This memo covers 17 crystals of three elements. For each, Young's modulus and volume per atom were calculated with SevenNet-0, using SevenNet.

```
crystal          structure  Young's modulus (GPa)  volume per atom (Å³)
InAuSn              P4/nmm                   16.4                 25.65
In2CuAu3              P4mm                   24.4                 18.69
TiSnS4                Imma                   45.0                 22.30
NaFeSn            P6_3/mmc                   51.0                 20.16
RuPbO3    cubic perovskite                   55.9                 12.82
MnPbSe2           I4_1/amd                   69.0                 24.74
SrPbF4                R-3m                   71.8                 17.33
BaPbO3                Imma                   79.3                 16.52
MgTiO3                C2/m                  128.8                 11.94
Co2CuAg              P-6m2                  130.5                 13.18
Fe3CoNi2              C2/m                  130.9                 11.32
Mg5Cu2O7              C2/m                  142.5                  9.59
WMoSi4                C2/m                  159.8                 13.68
Sc3InO6                 R3                  176.4                 12.30
CrWSi4                Cmmm                  204.4                 12.84
CaSb2O6              Fm-3m                  252.6                 13.60
WMo3N4                C2/m                  362.0                 10.24
```

In most cases, a larger volume per atom goes with a lower Young's modulus. CaSb2O6 and MgTiO3 do not fit. With 13.60 Å³ against 11.94 Å³, CaSb2O6 has the larger volume per atom. Its Young's modulus, 252.6 GPa, is nonetheless higher than that of MgTiO3, 128.8 GPa.